The minimum direct gaps of 11 crystals of three elements were calculated with HSE03 in the unnamed code and are listed below. The crystal structures were relaxed beforehand with r2SCAN. Unlike the other columns, the mean atomic mass is not a result of the calculations but of the formula.

```
crystal                    minimum direct gap (eV)  mean atomic mass (u)
Si5GeSn2 (Cmm2)                               0.58                  56.3
Ga3AlN4 (Pm)                                  3.51                  36.5
La3Au3As4 (I-43d)                             1.06                 130.7
Al3In2N5 (Immm)                               3.18                  38.1
NaAsSe2 (R-3m)                                1.69                  64.0
BaTiO3 (cubic perovskite)                     3.06                  46.6
HfTiS4 (P-4m2)                                0.96                  59.1
Y3AlN4 (Pm)                                   2.62                  43.7
CoHO2 (Pnnm)                                  3.59                  23.0
HfNiGe (half-Heusler)                         1.55                 103.3
ZrAl2O5 (Cmcm)                                6.37                  28.1
```

The largest minimum direct gap belongs to ZrAl2O5, at 6.37 eV. The smallest belongs to Si5GeSn2, at 0.58 eV. Mean atomic mass and minimum direct gap mostly run opposite: a higher mean atomic mass usually means a smaller minimum direct gap. Counterexample: HfNiGe and Si5GeSn2. Mean atomic mass: 103.3 u and 56.3 u. Minimum direct gap: 1.55 eV and 0.58 eV. So HfNiGe has the higher mean atomic mass and yet the larger minimum direct gap. The 3 crystals that contain oxygen have a mean minimum direct gap of 4.34 eV, the others one of 1.89 eV.